This table gives the substitution energy and distance to the site's neighbours of 11 point defects in crystals that contain selenium. The values come from PBE+D3(BJ) calculations run in CP2K 2026.2.

```
crystal     crystal structure                      defect  substitution energy (eV)  mean distance to neighbours (Å)
Se                     P3_121   S-doped, cell of 27 atoms                       0.0                            2.297
Cd3Se2S                 P-3m1  Ga-doped, cell of 24 atoms                      -0.1                            2.731
Cd4TeSe2S                P3m1  In-doped, cell of 32 atoms                       0.7                            2.662
Sn3SeS5                  P3m1  Te-doped, cell of 36 atoms                       0.8                            2.874
Zn2HgTe2Se              I-4m2  Li-doped, cell of 30 atoms                      -1.0                            2.639
RbSr3AsSe2             P4/mmm  Te-doped, cell of 28 atoms                      -1.6                            3.336
MgHgSe2                 P-4m2  Sb-doped, cell of 32 atoms                       2.3                            2.749
Cd2TeSe                  P3m1   S-doped, cell of 36 atoms                      -0.2                            2.596
Zn6SeS5                  P3m1  Al-doped, cell of 36 atoms                       1.0                            2.293
Bi4SeS                  P-3m1  Te-doped, cell of 36 atoms                       0.4                            3.120
Sb4Te5Se                 R-3m  Pb-doped, cell of 30 atoms                      -0.2                            3.107
```

The largest distance to the site's neighbours in the table belongs to Te-doped RbSr3AsSe2, at 3.336 Å. The smallest belongs to Al-doped Zn6SeS5, at 2.293 Å. No clear link between the distance to the site's neighbours and the substitution energy appears in these data. In-doped Cd4TeSe2S and Li-doped Zn2HgTe2Se agree closely in distance to the site's neighbours, with 2.662 Å and 2.639 Å. They differ clearly in substitution energy, with 0.7 eV and -1.0 eV.

The defects carry no charge. Atoms are exchanged with the pure elements in the energy calculation.